Selected point defects in crystals that contain germanium: calculated maximum atomic spin moment and gap between filled and empty levels

The table lists the maximum atomic spin moment and gap between filled and empty levels of 11 point defects in crystals that contain germanium, calculated with r2SCAN+rVV10 in VASP. Before the calculations reported here, each structure was relaxed using r2SCAN.

```
crystal    crystal structure                                             defect  max. spin moment of an atom (μB)  gap between filled and empty levels (eV)
K3AuGe4                 Pmmn  Au-on-Ge antisite (site 2 of 2), cell of 32 atoms                             0.111                                      0.00
Mg2TiGeO6                 R3                         Ga-doped, cell of 40 atoms                             0.111                                      0.00
SiGeN2O                   Cm                         Sb-doped, cell of 35 atoms                             0.233                                      0.91
ZnGeN2                  R-3m                       Ge vacancy, cell of 27 atoms                             0.296                                      0.00
GeO2                    Pbcn                                           12.5% Ag                             0.364                                      0.08
Si5GeN8                   Pm                                             20% Ga                             0.408                                      0.00
MgGeP2                 I-42d                         Sn-doped, cell of 32 atoms                             0.416                                      0.55
SiGeO4                  Cmmm                       Ge vacancy, cell of 23 atoms                             0.584                                      0.00
GeSn3O8                 Immm                          N-doped, cell of 24 atoms                             0.619                                      1.60
RuGeS                 Pmn2_1                                           12.5% Mn                             3.124                                      0.27
SiGe             zinc blende                         Mn-doped, cell of 32 atoms                             3.704                                      0.00
```

The data show no systematic dependence of maximum atomic spin moment on gap between filled and empty levels.